### Crystals that contain silver and their calculated density, formation energy and mean nearest-neighbour distance

Listed in this table are 11 crystals that contain silver, together with their density, formation energy and mean nearest-neighbour distance. All values were calculated with PBE using VASP 6.6.1.

```json
[
  {"crystal": "Ag10P2S8ICl3 (Cm)", "density (g/cm³)": 4.95, "formation energy (eV/atom)": -0.27, "mean nearest-neighbour distance (Å)": 2.365},
  {"crystal": "AgSn2Bi2Sb (P-6m2)", "density (g/cm³)": 8.78, "formation energy (eV/atom)": 0.14, "mean nearest-neighbour distance (Å)": 3.157},
  {"crystal": "Ag2Au (CdI2 type)", "density (g/cm³)": 12.81, "formation energy (eV/atom)": -0.03, "mean nearest-neighbour distance (Å)": 2.918},
  {"crystal": "AlAgSb4O12 (P2/m)", "density (g/cm³)": 6.08, "formation energy (eV/atom)": -1.37, "mean nearest-neighbour distance (Å)": 2.017},
  {"crystal": "InAgO2 (Pmma)", "density (g/cm³)": 6.65, "formation energy (eV/atom)": -0.86, "mean nearest-neighbour distance (Å)": 2.178},
  {"crystal": "Al2AgSn2Sb (P-6m2)", "density (g/cm³)": 6.24, "formation energy (eV/atom)": 0.17, "mean nearest-neighbour distance (Å)": 2.938},
  {"crystal": "Li3Ag3AsP (P3m1)", "density (g/cm³)": 5.47, "formation energy (eV/atom)": -0.33, "mean nearest-neighbour distance (Å)": 2.604},
  {"crystal": "VInAg2O5 (P4mm)", "density (g/cm³)": 6.14, "formation energy (eV/atom)": -1.01, "mean nearest-neighbour distance (Å)": 2.068},
  {"crystal": "K4InAgH8 (Cmmm)", "density (g/cm³)": 2.22, "formation energy (eV/atom)": 0.07, "mean nearest-neighbour distance (Å)": 2.105},
  {"crystal": "Cu2AgGe (Pm)", "density (g/cm³)": 8.67, "formation energy (eV/atom)": 0.08, "mean nearest-neighbour distance (Å)": 2.613},
  {"crystal": "TaAgIr2 (Heusler)", "density (g/cm³)": 17.49, "formation energy (eV/atom)": -0.16, "mean nearest-neighbour distance (Å)": 2.748}
]
```

At the upper end of the range in mean nearest-neighbour distance stands AgSn2Bi2Sb, with 3.157 Å. At the lower end stands AlAgSb4O12, with 2.017 Å. As a rule, the mean nearest-neighbour distance and the formation energy rise together in this table, although individual crystals may depart from this. An exception is found in Li3Ag3AsP and K4InAgH8. The mean nearest-neighbour distance of Li3Ag3AsP is larger (2.604 Å against 2.105 Å), but its formation energy, at -0.33 eV/atom, is lower than that of K4InAgH8, at 0.07 eV/atom. An additional case of this kind is given by Ag2Au and Cu2AgGe, for which the larger mean nearest-neighbour distance belongs to Ag2Au (2.918 Å, compared with 2.613 Å for Cu2AgGe), whereas the formation energy of Ag2Au is lower (-0.03 eV/atom, compared with 0.08 eV/atom).